Films that contain phosphorus: ionisation energy, band gap and electron affinity

The ionisation energy, band gap and electron affinity of 7 films that contain phosphorus were computed at the PW91 level with GPAW 26.7.0. The table below collects the results. The geometries had been relaxed with a different method, PBEsol, prior to these calculations.

```
crystal           crystal structure    film  ionisation energy (eV)  band gap (eV)  electron affinity (eV)
In6Sb2AsP3(010)                  Cm   6.5 Å                    4.93           0.53                     4.4
Al2SbP(11-20)                   R3m   8.2 Å                    5.03           0.93                     4.1
Al2AsP(11-20)                   R3m  17.8 Å                    5.37           1.01                     4.4
Ga2InAs2P(11-20)               P3m1   8.1 Å                    5.12           1.15                     4.0
ZnP2(001)                  P4_12_12  13.8 Å                    5.04           1.47                     3.6
GaInSbP(11-20)                  R3m   4.2 Å                    5.09           1.57                     3.5
Li3PS4(100)                   I-42m   8.3 Å                    5.80           2.06                     3.7
```

A larger band gap generally went together with a smaller electron affinity. Al2AsP(11-20) was an exception when compared with Al2SbP(11-20). Its band gap was larger, 1.01 eV against 0.93 eV, and yet its electron affinity was larger, 4.4 eV against 4.1 eV. At 2.06 eV, Li3PS4(100) showed the largest band gap of the table. In6Sb2AsP3(010) showed the smallest band gap, at 0.53 eV.